The density of states near the Fermi level and volume per atom of crystals that contain nitrogen

Listed below are 8 crystals that contain nitrogen together with their density of states near the Fermi level and volume per atom, as calculated with LDA using CP2K. The mean atomic mass follows from the chemical formula, so it does not depend on the calculations.

```json
[
  {"crystal": "Ti4CN3 (Cmmm)", "DOS within 0.2 eV of the Fermi level (states/eV per atom)": 0.344, "mean atomic mass (u)": 30.69, "volume per atom (Å³)": 9.21},
  {"crystal": "Ti5CN4 (C2/m)", "DOS within 0.2 eV of the Fermi level (states/eV per atom)": 0.333, "mean atomic mass (u)": 30.74, "volume per atom (Å³)": 9.19},
  {"crystal": "Al2GaAsN4 (P-42m)", "DOS within 0.2 eV of the Fermi level (states/eV per atom)": 0.184, "mean atomic mass (u)": 31.83, "volume per atom (Å³)": 11.59},
  {"crystal": "Ti4CN (I-4m2)", "DOS within 0.2 eV of the Fermi level (states/eV per atom)": 0.518, "mean atomic mass (u)": 36.25, "volume per atom (Å³)": 12.37},
  {"crystal": "AlB3Sb2N2 (P3m1)", "DOS within 0.2 eV of the Fermi level (states/eV per atom)": 0.207, "mean atomic mass (u)": 41.37, "volume per atom (Å³)": 14.17},
  {"crystal": "Ga4PN3 (P3m1)", "DOS within 0.2 eV of the Fermi level (states/eV per atom)": 0.053, "mean atomic mass (u)": 43.99, "volume per atom (Å³)": 13.09},
  {"crystal": "AlGa3AsN3 (P3m1)", "DOS within 0.2 eV of the Fermi level (states/eV per atom)": 0.107, "mean atomic mass (u)": 44.14, "volume per atom (Å³)": 13.38},
  {"crystal": "In2PN (R3m)", "DOS within 0.2 eV of the Fermi level (states/eV per atom)": 0.128, "mean atomic mass (u)": 68.66, "volume per atom (Å³)": 19.79}
]
```

Crystals with a higher mean atomic mass tend to have a lower density of states near the Fermi level. One counterexample is Ti4CN, whose mean atomic mass of 36.25 u is higher than that of Ti5CN4 (30.74 u). Its density of states near the Fermi level of 0.518 states/eV per atom is nevertheless higher than the 0.333 states/eV per atom found for Ti5CN4.

Measured volumes are usually slightly larger than those from LDA, and measured densities correspondingly slightly lower.